This log entry collects the density and volume per atom of 11 crystals that contain silicon, calculated at the r2SCAN level in VASP 6.6.1. The mean atomic mass is not a calculated result but follows directly from the formula.

| crystal | density (g/cm³) | mean atomic mass (u) | volume per atom (Å³) |
|---|---|---|---|
| Si5SnC6 (P3m1) | 4.1 | 27.60 | 11.229 |
| ZrHfSi2O8 (Cm) | 5.2 | 37.82 | 12.050 |
| Co2NiRuSi8 (P4/mmm) | 5.3 | 41.86 | 13.194 |
| HfMo2Si6 (C222) | 7.0 | 59.88 | 14.175 |
| Ta2NbSi6 (C222) | 8.0 | 69.26 | 14.463 |
| ZrTiSi4 (Pmmn) | 4.5 | 41.91 | 15.485 |
| Ta6WSi7 (C2/m) | 10.9 | 104.72 | 15.944 |
| Ti4PdPt3Si4 (P-43m) | 8.2 | 82.96 | 16.806 |
| ZrAgSi2 (P4/nmm) | 6.2 | 63.82 | 17.004 |
| Si7Ge (Pmm2) | 2.7 | 33.65 | 20.402 |
| Si2Ge3Sn (Cm) | 4.6 | 65.46 | 23.556 |

There is a general tendency for a higher mean atomic mass to come with a higher density. Compared with ZrHfSi2O8, ZrTiSi4 has a higher mean atomic mass, 41.91 u against 37.82 u, and nevertheless a lower density, 4.5 g/cm³ against 5.2 g/cm³. Volume per atom explains it. At 15.485 Å³ for ZrTiSi4 against 12.050 Å³ for ZrHfSi2O8, the extra room outweighs the heavier atoms of ZrTiSi4, leaving it less dense. Range of density: from 2.7 g/cm³ for Si7Ge up to 10.9 g/cm³ for Ta6WSi7.